Crystals of space group P422 that contain tellurium: density, lattice parameter c and mean nearest-neighbour distance

The following table gives density, lattice parameter c and mean nearest-neighbour distance for 10 crystals of space group P422 that contain tellurium, as calculated by VASP 6.6.1 at the PBEsol level.

```
crystal     density (g/cm³)   c (Å)  mean nearest-neighbour distance (Å)
K3NaIn4Te8             5.18  7.2397                               3.0122
KNa3In4Te8             5.34  7.1649                               2.9932
TaNbTe8                7.50  6.7791                               2.8660
WSnTe8                 6.76  7.8174                               2.8527
ZrWTe8                 7.45  6.8736                               2.8401
ZrMoTe8                6.98  6.8705                               2.8387
WGeTe8                 6.88  7.4886                               2.8370
HfWTe8                 7.98  6.8566                               2.8362
ZrVTe8                 6.77  6.8912                               2.8269
TiWTe8                 7.43  6.7380                               2.8157
```

Lattice parameter c and density tend to move in opposite directions across the table. WSnTe8 departs from the tendency relative to K3NaIn4Te8: lattice parameter c 7.8174 Å against 7.2397 Å, density 6.76 g/cm³ against 5.18 g/cm³. Its density is thus higher although its lattice parameter c is larger. Density ranges from 5.18 g/cm³ for K3NaIn4Te8 to 7.98 g/cm³ for HfWTe8.